The following table contains calculated maximum shift of a host atom and outward shift of the neighbours for 11 point defects in crystals that contain scandium. All calculations used r2SCAN and were run in the unnamed code.

| crystal | crystal structure | defect | max. shift of a host atom (Å) | mean outward shift of neighbours (Å) |
|---|---|---|---|---|
| ScGa3C3 | P6_3/mmc | Ga-on-Sc antisite, cell of 56 atoms | 0.032 | -0.018 |
| ScAlO3 | R3c | O vacancy, cell of 39 atoms | 0.047 | -0.011 |
| Sc3TiN4 | Pm-3m | N vacancy (next to 6 Sc), cell of 31 atoms | 0.064 | 0.064 |
| Sc3Al2GaN6 | R3 | N vacancy (site 2 of 4), cell of 23 atoms | 0.086 | -0.056 |
| ScGaCu2O4 | P-3m1 | Cu vacancy, cell of 31 atoms | 0.091 | 0.080 |
| Sc4Al3InN8 | C2/m | N vacancy (next to 4 Al and 2 Sc), cell of 47 atoms | 0.106 | 0.079 |
| Y3Sc2Al3O12 | Ia-3d | Y-on-Sc antisite, cell of 80 atoms | 0.116 | 0.111 |
| ScAl2InN4 | P3m1 | Sc-on-Al antisite (site 2 of 2), cell of 32 atoms | 0.136 | 0.123 |
| YScInN3 | P3m1 | Sc vacancy (site 2 of 2), cell of 35 atoms | 0.188 | 0.178 |
| SrSc2O4 | Cmcm | Sc vacancy, cell of 41 atoms | 0.333 | 0.158 |
| Sc2MnSe4 | spinel | Se vacancy, cell of 27 atoms | 1.974 | 0.760 |

Crystals with a larger maximum shift of a host atom generally also have a larger outward shift of the neighbours, although the trend is not without exceptions. The trend does not hold for the N vacancy in Sc3Al2GaN6 and the O vacancy in ScAlO3. The maximum shift of a host atom is larger for the N vacancy in Sc3Al2GaN6 (0.086 Å) than for the O vacancy in ScAlO3 (0.047 Å), but the outward shift of the neighbours of the N vacancy in Sc3Al2GaN6, -0.056 Å, is smaller than the -0.011 Å of the O vacancy in ScAlO3. The maximum shift of a host atom ranges from 0.032 Å for the Ga-on-Sc antisite in ScGa3C3 to 1.974 Å for the Se vacancy in Sc2MnSe4.